# Crystals that contain titanium: density of states near the Fermi level, density, Fermi velocity and volume per atom

The table lists 8 crystals that contain titanium together with their density of states near the Fermi level, density, Fermi velocity and volume per atom, as calculated with rev-vdW-DF2 in Quantum ESPRESSO 7.5.

```
crystal            DOS within 0.2 eV of the Fermi level (states/eV per atom)  density (g/cm³)  mean Fermi velocity (×10⁵ m/s)  volume per atom (Å³)
TiN (rock salt)                                                        0.418              5.4                            7.09                 9.466
TiTe2 (CdI2 type)                                                      0.490              6.3                            4.18                26.662
TiSe2 (CdI2 type)                                                      0.305              5.3                            3.78                21.553
TiTeSe (P3m1)                                                          0.431              5.8                            3.49                24.338
TiSeS (P3m1)                                                           0.223              4.3                            3.48                20.321
TiBeTeC (R3m)                                                          0.689              5.3                            3.23                15.508
TiS2 (R-3m)                                                            0.154              3.0                            2.90                20.672
TiS2 (CdI2 type)                                                       0.167              3.3                            2.88                18.823
```

Of the crystals in the table, TiBeTeC has the highest density of states near the Fermi level, at 0.689 states/eV per atom, and TiS2 (R-3m) the lowest, at 0.154 states/eV per atom. On the whole, the density of states near the Fermi level follows the density upward, although some crystals may not fit the trend. Compare TiTeSe with TiBeTeC. The density is higher for TiTeSe (5.8 g/cm³ against 5.3 g/cm³), but the density of states near the Fermi level of TiTeSe is lower (0.431 states/eV per atom against 0.689 states/eV per atom). The 3 crystals that contain sulfur have a mean density of states near the Fermi level of 0.181 states/eV per atom, compared with 0.467 states/eV per atom for the rest.